# Crystals of three elements: volume per atom, formation energy and band gap

The table lists the volume per atom, formation energy and band gap of 7 crystals of three elements, calculated with PBEsol+D3 in GPAW 26.7.0. Band gaps calculated with PBEsol+D3 are usually smaller than measured ones.

```
crystal	structure	volume per atom (Å³)	formation energy (eV/atom)	band gap (eV)
GeSeS	P3m1	20.1	-0.262	0.00
Ba3GeO	Pm-3m	29.8	-1.362	0.00
CsZnCl3	cubic perovskite	24.1	-1.641	1.43
Na2GeO3	Cmc2_1	13.8	-1.852	3.04
Na2SiO3	Cmc2_1	12.7	-2.407	3.98
CaSnO3	R-3	13.2	-2.413	3.18
CsSrCl3	cubic perovskite	34.6	-2.480	5.04
```

For most crystals in the table, a higher formation energy corresponds to a smaller band gap. The trend is broken by Na2SiO3 and CaSnO3. With −2.407 eV/atom, Na2SiO3 has a higher formation energy than CaSnO3 with −2.413 eV/atom, but the band gap of Na2SiO3 (3.98 eV) is larger than that of CaSnO3 (3.18 eV). The 3 crystals that contain germanium have a mean band gap of 1.01 eV. For the others, the mean is 3.41 eV.